## Tabulated minimum direct gaps for crystals that contain nitrogen

Here we turn to 18 crystals that contain nitrogen. Their minimum direct gaps, as listed in the table, come from calculations with WC performed in Quantum ESPRESSO 7.5. For the structures themselves, a prior relaxation with PBEsol was used. Unlike the other columns, the mean atomic mass requires no calculation, since it is fixed by the formula.

```
crystal             minimum direct gap (eV)  mean atomic mass (u)
GaIn4N5 (R-3m)                          0.2                    60
Bi4INO4 (C2/m)                          0.3                   104
Ga7As2P3N2 (Cm)                         0.4                    54
YGa4InN6 (P3m1)                         0.7                    47
SrHfN2 (R-3m)                           0.8                    74
Ca2MgHgI2N2 (Cmm2)                      0.8                    73
ScAlN2 (I4_1/amd)                       1.0                    25
ScGaIn2N4 (P-42m)                       1.3                    50
Sc3InN4 (R-3m)                          1.6                    38
MgMoN2 (P6_3/mmc)                       1.6                    37
Sr2SiCN4 (C2/m)                         1.6                    34
YAl2N3 (Immm)                           2.0                    31
Ge3N4 (Fd-3m)                           2.1                    39
Hf3Si3N8 (P-6)                          2.3                    52
ScGaN2 (R-3m)                           2.8                    36
Si3Ge3N8 (Pm)                           3.3                    30
KCSN (Pbcm)                             4.0                    24
Si5GeN8 (Cc)                            4.2                    23
```

A higher mean atomic mass generally goes along with a smaller minimum direct gap in this table. A comparison of Hf3Si3N8 with ScAlN2 runs the other way. With 52 u against 25 u, the mean atomic mass of Hf3Si3N8 is higher, while its minimum direct gap, 2.3 eV against 1.0 eV, is larger. The minimum direct gap ranges from 0.2 eV for GaIn4N5 to 4.2 eV for Si5GeN8. The 3 crystals that contain germanium have a mean minimum direct gap of 3.2 eV, compared with 1.4 eV for the rest.